For 7 point defects in crystals that contain tin, the distance to the site's neighbours and change in volume per atom given here were obtained from calculations with LDA, performed in SIESTA.

\begin{tabular}{lrrrr}
\hline
crystal & crystal structure & defect & mean distance to neighbours (Å) & change in volume (\%) \\
\hline
SnO & P4/nmm & 6.25\% Ga, +2.4\% biaxial strain in the (001) plane & 2.0728 & -0.898 \\
SnSeS & P-3m1 & 12.5\% Ta & 2.5280 & -0.352 \\
Sn5Se7S3 & P3m1 & 14.3\% P & 2.5424 & -2.945 \\
SiSn & Imm2 & 16.7\% Bi, −1.2\% biaxial strain in the (001) plane & 2.7992 & 1.569 \\
Sn3Te2Se & P-3m1 & Cl-doped, cell of 24 atoms & 3.0371 & 0.861 \\
SnPb3Se4 & Pm-3m & 6.25\% Cl & 3.0876 & 0.191 \\
YSn3 & Cu3Au type & 12.5\% Hf & 3.2009 & -0.936 \\
\hline
\end{tabular}

The change in volume per atom ranges from -2.945 % for Sn5Se7S3 with 14.3% P to 1.569 % for SiSn with 16.7% Bi. The distance to the site's neighbours does not follow the change in volume per atom in any recognizable way across the crystals listed.